# Computed defect formation energy, outward shift of the neighbours and maximum shift of a host atom for point defects in crystals that contain germanium

This table covers 11 point defects in crystals that contain germanium. The defect formation energy, outward shift of the neighbours and maximum shift of a host atom shown for each were computed with r2SCAN, and the runs were done in GPAW.

| crystal | crystal structure | defect | defect formation energy (eV) | mean outward shift of neighbours (Å) | max. shift of a host atom (Å) |
|---|---|---|---|---|---|
| Ru4SiGe3 | R3 | Ge-on-Si antisite, cell of 32 atoms | 0.6 | 0.04 | 0.05 |
| Si4Ge3 | Cm | Ge-on-Si antisite (site 4 of 8), cell of 28 atoms | 0.0 | 0.04 | 0.04 |
| Si3Ge3Sn2 | Pm | Ge-on-Si antisite (next to 1 Ge and 3 Sn), cell of 32 atoms | -0.1 | 0.03 | 0.03 |
| WMo3Si4Ge4 | P4mm | Si vacancy (next to 4 Ge, 5 Mo and 1 Si), cell of 23 atoms | 2.5 | -0.01 | 0.15 |
| Si3Ge | Pm | Si vacancy (site 3 of 9), cell of 23 atoms | 3.1 | -0.05 | 0.24 |
| Si3GeO8 | Cmmm | O vacancy (site 1 of 3), cell of 23 atoms | 5.6 | -0.06 | 0.40 |
| SiGe2 | P3m1 | Si vacancy (site 1 of 2), cell of 23 atoms | 2.7 | -0.09 | 0.44 |
| Si4GeC | P3m1 | Si vacancy (site 4 of 4), cell of 23 atoms | 1.8 | -0.19 | 0.20 |
| Si3Ge4Sn | P-43m | Sn vacancy, cell of 31 atoms | 3.0 | -0.26 | 0.26 |
| Si2GeSnO8 | C2 | O vacancy (site 3 of 4), cell of 23 atoms | 4.1 | -0.29 | 0.53 |
| SiGe | I-4m2 | Ge vacancy (next to 4 Ge), cell of 29 atoms | 3.1 | -0.33 | 0.40 |

As a rule, the maximum shift of a host atom is smaller where the outward shift of the neighbours is larger, with some exceptions. Compare the O vacancy in Si3GeO8 and the Si vacancy in Si4GeC. The outward shift of the neighbours is larger for the O vacancy in Si3GeO8 (-0.06 Å against -0.19 Å), but the maximum shift of a host atom of the O vacancy in Si3GeO8 is larger (0.40 Å against 0.20 Å), contrary to the trend. A second exception is the Si vacancy in SiGe2 against the Sn vacancy in Si3Ge4Sn: the Si vacancy in SiGe2 has the larger outward shift of the neighbours (-0.09 Å against -0.26 Å), yet its maximum shift of a host atom of 0.44 Å is larger than the 0.26 Å of the Sn vacancy in Si3Ge4Sn. These are neutral defects, and the energies assume that atoms are exchanged with the pure elements.